# Crystals of space group I4/mmm: volume per atom, formation energy and shear modulus

For 10 crystals of space group I4/mmm, the volume per atom, formation energy and shear modulus were calculated with PET-MAD-S 1.6 in UPET and collected in the table below. Mean atomic masses were taken from the composition given by each formula and were not part of the calculated results.

| crystal | volume per atom (Å³) | formation energy (eV/atom) | shear modulus (GPa) | mean atomic mass (u) |
|---|---|---|---|---|
| Cd2PbF6 | 14.31 | −2.5204 | 28.47 | 60.67 |
| Lu2Sc2AsP3 | 20.34 | −1.7369 | 68.95 | 75.96 |
| Li3AuBr4 | 22.13 | −1.3531 | 13.61 | 67.18 |
| TiNb2CN2 | 10.68 | −1.2378 | 126.99 | 45.62 |
| Zr3Nb2C5 | 12.26 | −0.9016 | 167.30 | 51.95 |
| LaYSi | 27.83 | −0.6358 | 27.68 | 85.30 |
| SnPb3Te2Se2 | 31.96 | −0.4987 | 20.30 | 144.18 |
| Sn3Te2S | 30.07 | −0.2837 | 19.97 | 107.23 |
| Na4LiH5 | 12.63 | −0.2666 | 23.06 | 10.39 |
| ReGe2 | 14.82 | 0.2865 | 48.32 | 110.49 |

The shear modulus ranged from 13.61 GPa for Li3AuBr4 to 167.30 GPa for Zr3Nb2C5. Crystals with a higher shear modulus tended to have a smaller volume per atom. Not every crystal followed this tendency. Lu2Sc2AsP3, with a shear modulus of 68.95 GPa, had a higher shear modulus than Na4LiH5 (23.06 GPa), yet its volume per atom of 20.34 Å³ was larger than the 12.63 Å³ of Na4LiH5.